## Densities of states near the Fermi level across crystals of four elements, as calculated

For 11 crystals of four elements, the densities of states near the Fermi level were calculated with PBEsol in FLEUR, and the table gathers the results. These calculations start from structures that had already been relaxed with PBE. The mean atomic mass is not a calculated result. It follows directly from the chemical formula.

| crystal | mean atomic mass (u) | DOS within 0.2 eV of the Fermi level (states/eV per atom) |
|---|---|---|
| ZrHf4C2N3 (Imm2) | 87.1 | 0.27 |
| ZrTiNb2N4 (C2/m) | 47.6 | 0.34 |
| ZrHfPtP (P2_1/m) | 123.9 | 0.48 |
| TiAlCoCu (P4mm) | 49.3 | 0.73 |
| Mn2FeSnC (P4/mmm) | 59.3 | 0.96 |
| La2MnFeO6 (Fm-3m) | 48.5 | 0.25 |
| TaNbMo2P4 (P3m1) | 73.7 | 0.45 |
| K2FeCuH6 (P4/mmm) | 20.4 | 0.44 |
| AlRuBi2O6 (R3) | 64.2 | 0.47 |
| Mg2ZrHfSi2 (P-3m1) | 62.4 | 0.66 |
| Al4NiRhIr2 (P4mm) | 81.7 | 0.41 |

Set against each other, the mean atomic masses and densities of states near the Fermi level of these crystals scatter without a clear pattern. Compare TiAlCoCu and La2MnFeO6: nearly equal in mean atomic mass (49.3 u and 48.5 u), they differ clearly in density of states near the Fermi level (0.73 states/eV per atom and 0.25 states/eV per atom).